**Computed surface energy and mean nearest-neighbour distance for films that contain tin**

For 16 films that contain tin, the surface energy and mean nearest-neighbour distance given below were calculated with SevenNet-l3i5 in SevenNet.

```
crystal          crystal structure    film  surface energy (J/m²)  mean nearest-neighbour distance (Å)
Ni3Sn(0001)               P6_3/mmc   6.4 Å                  1.295                                 2.57
Si2GeSnC2(100)                Imm2   4.7 Å                  1.258                                 2.00
Sr2HfSnO6(100)                I4/m   8.5 Å                  1.133                                 2.13
SnO2(100)                   rutile   9.7 Å                  1.086                                 2.06
Sr2TiSnO6(100)              P4/mbm  11.3 Å                  0.929                                 2.05
Mg2SnO4(010)                  Pbam   9.8 Å                  0.871                                 1.99
CdSnO3(001)                   C2/m  14.1 Å                  0.836                                 2.09
SnGeSiC(11-20)                P3m1   7.4 Å                  0.831                                 2.04
Ag3Sn(100)                    Pmmn   9.8 Å                  0.517                                 2.97
MgSnAs2(11-20)                 R3m   8.6 Å                  0.403                                 2.59
Mg2Sn(111)            antifluorite   7.8 Å                  0.354                                 2.88
LiSn(110)                     P2/m   5.4 Å                  0.299                                 2.94
SnPb2S3(110)                I4/mmm   8.9 Å                  0.220                                 2.88
InSn(010)                     C2/m   6.6 Å                  0.213                                 3.12
GeSnTeSe(11-20)                R3m   8.4 Å                  0.212                                 2.71
SnPbTeS(11-20)                 R3m   4.3 Å                  0.115                                 2.75
```

Crystals with a larger mean nearest-neighbour distance tend to have a lower surface energy. Ni3Sn(0001) is an exception: its mean nearest-neighbour distance is larger than that of Mg2SnO4(010) (2.57 Å against 1.99 Å), yet its surface energy is higher (1.295 J/m² against 0.871 J/m²). Averaged over the 5 crystals that contain oxygen, the surface energy is 0.971 J/m², against 0.520 J/m² for the rest.